Band gap, formation energy and volume per atom across crystals that contain germanium

For 8 crystals that contain germanium, the band gap, formation energy and volume per atom were computed at the PBEsol level with the unnamed plane-wave code. The table gives the results.

| crystal | structure | band gap (eV) | formation energy (eV/atom) | volume per atom (Å³) |
|---|---|---|---|---|
| SrAl2Ge2O8 | P-3 | 3.79 | -2.49 | 14.6 |
| Pd2Pt2SiGe | Cm | 0.00 | -0.58 | 15.7 |
| ZrNiGe2 | P4/nmm | 0.00 | -0.66 | 15.8 |
| GeSnCO | P3m1 | 0.00 | 0.10 | 15.2 |
| Si2GeSnO8 | P2/m | 2.46 | -2.17 | 9.3 |
| VGeS4 | I4_1md | 0.00 | -0.47 | 18.5 |
| Zr4GeO10 | R-3m | 2.30 | -2.98 | 10.5 |
| Si3Ge5Sn2 | C2 | 0.42 | 0.04 | 23.8 |

In most pairs of crystals, the one with the larger band gap has the lower formation energy. Compare Si3Ge5Sn2 and ZrNiGe2: the band gap is 0.42 eV for Si3Ge5Sn2 and 0.00 eV for ZrNiGe2, while the formation energy is 0.04 eV/atom and -0.66 eV/atom. Against the tendency, the formation energy of Si3Ge5Sn2 is higher. The 4 crystals that contain oxygen have a mean band gap of 2.14 eV, the others one of 0.10 eV. Calculations with PBEsol usually underestimate band gaps relative to measurement.